Results for point defects in crystals that contain nitrogen, distance to the site's neighbours and change in volume per atom

For 9 point defects in crystals that contain nitrogen I computed the distance to the site's neighbours and change in volume per atom with r2SCAN in VASP 6.6.1, and the results are collected in the table below.

| crystal | crystal structure | defect | mean distance to neighbours (Å) | change in volume (%) |
|---|---|---|---|---|
| Ti2AlN | P6_3/mmc | 25% Pb | 3.08 | 20.16 |
| In5As2P2N | R3m | 12.5% Se | 2.72 | 1.22 |
| Sc4AlN5 | R-3m | 20% Si | 2.78 | 13.71 |
| Ge3N4 | Fd-3m | 12.5% Cl | 2.50 | 12.19 |
| Sc5InN6 | P2/m | Sn-doped, cell of 24 atoms | 2.24 | 0.32 |
| YSc2N3 | P-3m1 | O-doped, cell of 36 atoms | 2.34 | -0.31 |
| NbN | WC type | 12.5% Ta | 2.22 | -0.05 |
| Ga3InN4 | P3m1 | P-doped, cell of 32 atoms | 2.29 | 3.48 |
| GaB4N5 | R3m | 20% C | 1.59 | 0.56 |

- There is a general tendency for the change in volume per atom to be larger where the distance to the site's neighbours is larger, with some exceptions.
- The trend breaks for O-doped YSc2N3 relative to GaB4N5 with 20% C, where a larger distance to the site's neighbours (2.34 Å rather than 1.59 Å) comes with a change in volume per atom that is smaller, namely -0.31 % rather than 0.56 %.
- The change in volume per atom is largest for Ti2AlN with 25% Pb, at 20.16 %, and smallest for O-doped YSc2N3, at -0.31 %.